### Point defects in crystals that contain beryllium and their computed substitution energy, distance to the site's neighbours and density of states near the Fermi level

For 9 point defects in crystals that contain beryllium, the following table gives the substitution energy, distance to the site's neighbours and density of states near the Fermi level. These values come from calculations with PBE, carried out in VASP 6.6.1.

```
crystal     crystal structure                      defect  substitution energy (eV)  mean distance to neighbours (Å)  DOS within 0.4 eV of the Fermi level (states/eV per atom)
Be2B             antifluorite  Al-doped, cell of 48 atoms                    −0.030                            2.076                                                       0.26
Be3Cd2TeS4                R3m  As-doped, cell of 30 atoms                     1.609                            2.244                                                       0.10
BeCo                CsCl type  Ga-doped, cell of 32 atoms                     0.433                            2.344                                                       0.89
LiBe2GePb              P4/nmm  As-doped, cell of 30 atoms                    −0.113                            2.370                                                       0.20
HfMnBe24                 C2/m  Ga-doped, cell of 26 atoms                     0.543                            2.480                                                       0.20
Be2Cu             cubic Laves  Ni-doped, cell of 24 atoms                    −0.692                            2.489                                                       0.18
CaBe2Ge2               P4/nmm  Pb-doped, cell of 30 atoms                     1.405                            2.576                                                       0.15
ZnBe4Pd                 F-43m  In-doped, cell of 24 atoms                     1.031                            2.674                                                       0.16
BeGeAs2                   R3m  Bi-doped, cell of 28 atoms                     1.193                            2.765                                                       0.12
```

- The two ends of the table in substitution energy are As-doped Be3Cd2TeS4, with 1.609 eV, and Ni-doped Be2Cu, with −0.692 eV, the former having the highest substitution energy and the latter the lowest substitution energy.
- Crystals with a higher density of states near the Fermi level tend to have a lower substitution energy, although this is a tendency rather than a strict rule.
- A counterexample is provided by Ga-doped BeCo, whose density of states near the Fermi level of 0.89 states/eV per atom is higher than the 0.18 states/eV per atom of Ni-doped Be2Cu, while its substitution energy (0.433 eV) is nevertheless higher than the −0.692 eV of Ni-doped Be2Cu.